For 16 crystals of space group Cmmm, the table gives the density, minimum direct gap and formation energy as calculated in VASP at the r2SCAN level.

```
crystal     density (g/cm³)  minimum direct gap (eV)  formation energy (eV/atom)
Na2YSe2F               3.59                     2.04                     -2.1592
Sr2OF2                 4.49                     3.54                     -3.4825
SrCaZr2O6              4.95                     3.91                     -3.5911
HfTiS4                 4.66                     0.20                     -1.5377
ZrGe3Sn2O9             5.61                     1.99                     -1.5845
ZrHf2SiO8              7.43                     3.17                     -3.5041
Sc2GaInN4              6.05                     1.03                     -1.0747
Bi4TeSO4               9.17                     1.47                     -0.9993
ZrSiGe2O8              5.53                     2.82                     -2.4843
CsInI4                 4.03                     1.45                     -1.0853
Zr2SnPb3O9             8.33                     3.07                     -2.3510
BaSrZr2O6              5.77                     3.95                     -3.6279
Sr3HfTi2O9             5.98                     2.92                     -3.5607
Sc5InN6                5.02                     0.91                     -1.8139
Ba3ZrTi2O9             6.10                     2.60                     -3.5096
MgCd3O4                7.18                     0.45                     -1.6413
```

- Crystals with a larger minimum direct gap mostly have a lower formation energy.
- Bi4TeSO4 and MgCd3O4 run counter to this tendency. The minimum direct gap of Bi4TeSO4 (1.47 eV) exceeds that of MgCd3O4 (0.45 eV), whereas the formation energy of Bi4TeSO4 (-0.9993 eV/atom) is higher than that of MgCd3O4 (-1.6413 eV/atom).
- For the 4 entries that contain strontium, the mean formation energy comes to -3.5655 eV/atom. The other entries average -1.9787 eV/atom.

The calculations do not tell us if every crystal here can be made. Some of them have not been made and exist only on paper.